Elastic constant C44 and bulk modulus for a set of crystals of space group R-3

We calculated the elastic constant C44 and bulk modulus of 8 crystals of space group R-3 with SevenNet-l3i5 in SevenNet 0.13.0 and give the results in the table. The column for mean atomic mass is taken from the formula alone.

| crystal | mean atomic mass (u) | C44 (GPa) | bulk modulus (GPa) |
|---|---|---|---|
| Li2NbSbS6 | 42 | 21.07 | 34.13 |
| Sr2LaTaO6 | 59 | 39.27 | 115.54 |
| Li2NbVS6 | 35 | 41.81 | 57.45 |
| Ca2LaRuO6 | 42 | 46.13 | 116.99 |
| In2CdSiO6 | 47 | 49.34 | 142.97 |
| Lu3GaO6 | 69 | 63.40 | 161.00 |
| Li2NbVO6 | 25 | 89.32 | 137.73 |
| Lu4Ti3O12 | 54 | 101.34 | 158.87 |

In most cases a crystal whose bulk modulus is higher than another's also has an elastic constant C44 that is higher. Compare Sr2LaTaO6 and Li2NbVS6: the bulk modulus is 115.54 GPa for Sr2LaTaO6 and 57.45 GPa for Li2NbVS6, while the elastic constant C44 is 39.27 GPa and 41.81 GPa. So here the higher bulk modulus goes with the lower elastic constant C44. No crystal here has an elastic constant C44 above that of Lu4Ti3O12, which is 101.34 GPa, and none has one below that of Li2NbSbS6, which is 21.07 GPa. Compare Lu3GaO6 and Lu4Ti3O12. Their bulk moduli nearly match (161.00 GPa against 158.87 GPa), while their elastic constants C44 are clearly apart (63.40 GPa against 101.34 GPa).